**Ionisation energy, minimum direct gap and electron affinity of films with (001) faces**

Here I have collected ionisation energy, minimum direct gap and electron affinity for 6 films with (001) faces. All values were calculated with r2SCAN, using VASP. Before these calculations, all structures were relaxed with PBEsol.

| crystal | crystal structure | film | ionisation energy (eV) | minimum direct gap (eV) | electron affinity (eV) |
|---|---|---|---|---|---|
| Si(001) | diamond | 5.4 Å, H-capped | 5.56 | 2.276 | 3.3 |
| Na2S(001) | Pnma | 16.6 Å | 4.08 | 2.490 | 1.6 |
| ZrO2(001) | rutile | 4.8 Å | 4.87 | 3.022 | 1.8 |
| BaH2(001) | Pnma | 11.6 Å | 3.82 | 3.206 | 0.8 |
| SnF2(001) | P4_12_12 | 10.2 Å | 5.69 | 3.214 | 2.5 |
| CaMgO4(001) | P2_1/c | 10.3 Å | 4.80 | 3.810 | 1.1 |

Of all entries, Si(001) shows the largest electron affinity (3.3 eV) and BaH2(001) the smallest (0.8 eV). Broadly, a larger electron affinity comes with a higher ionisation energy in this table, although the pattern is not strict. For Si(001) and SnF2(001) the order is different: Si(001) has the larger electron affinity (3.3 eV versus 2.5 eV), while its ionisation energy (5.56 eV) is lower than that of SnF2(001) (5.69 eV).